## Crystals of four elements: volume per atom, Fermi velocity and density of states near the Fermi level

The following table gives the volume per atom, Fermi velocity and density of states near the Fermi level for 12 crystals of four elements. The values are results of PBE calculations run in SIESTA.

| crystal | volume per atom (Å³) | mean Fermi velocity (×10⁵ m/s) | DOS within 0.2 eV of the Fermi level (states/eV per atom) |
|---|---|---|---|
| NiPtIrRu (Pmmm) | 13.781 | 2.81 | 1.718 |
| AlCuAgPt (F-43m) | 15.134 | 10.71 | 0.319 |
| MgCuPI (P4/mmm) | 21.635 | 4.08 | 0.632 |
| MgCuPCl (P4/mmm) | 18.043 | 3.84 | 0.671 |
| AlNiWMo (F-43m) | 14.472 | 3.02 | 0.848 |
| NiAgAsCl (R3m) | 18.443 | 3.24 | 0.615 |
| InNiAuSn (P3m1) | 20.367 | 7.17 | 0.544 |
| CrFeNiPt (P4mm) | 12.604 | 2.80 | 0.945 |
| TaAlCoIr (P4mm) | 13.998 | 4.25 | 0.645 |
| LuYMgOs (F-43m) | 21.413 | 4.45 | 0.615 |
| TaNbCN (R3m) | 11.168 | 7.62 | 0.299 |
| ScHfGaAu (F-43m) | 19.449 | 2.06 | 1.266 |

The density of states near the Fermi level and the Fermi velocity show a broad tendency to run in opposite directions. Crystals with a higher density of states near the Fermi level mostly have a lower Fermi velocity. Against this tendency, TaAlCoIr has a higher density of states near the Fermi level than NiAgAsCl (0.645 states/eV per atom and 0.615 states/eV per atom) but a higher Fermi velocity (4.25 ×10⁵ m/s and 3.24 ×10⁵ m/s). Among the entries, AlCuAgPt has the highest Fermi velocity, at 10.71 ×10⁵ m/s, and ScHfGaAu has the lowest Fermi velocity, at 2.06 ×10⁵ m/s.